The table below covers 7 crystals of space group P3m1 that contain selenium. Its columns give the formation energy and mean nearest-neighbour distance. None of these values was measured. They come from LDA calculations in SIESTA 5.4.2. Unlike the other columns, the mean atomic mass depends only on the formula.

```
crystal       formation energy (eV/atom)  mean nearest-neighbour distance (Å)  mean atomic mass (u)
Zr2SeS3                          -1.7126                               2.5581                 59.60
Nb2Se3S                          -1.0040                               2.5444                 75.80
ZrSn2Te3SeS2                     -0.5990                               2.7374                 94.95
In8TeSe4S3                       -0.5140                               2.6237                 91.14
Cd2TeSe                          -0.3985                               2.6664                107.85
Ga2Au2TeSe3                       0.0437                               2.5139                112.24
Re4Te7Se                          0.2979                               2.6616                143.08
```

The largest mean nearest-neighbour distance belongs to ZrSn2Te3SeS2 (2.7374 Å). The smallest mean nearest-neighbour distance belongs to Ga2Au2TeSe3 (2.5139 Å). Knowing the mean nearest-neighbour distance of a crystal in this table does not tell you much about its mean atomic mass. Cd2TeSe and Re4Te7Se have nearly the same mean nearest-neighbour distance, 2.6664 Å and 2.6616 Å. Their mean atomic mass differs clearly: 107.85 u against 143.08 u.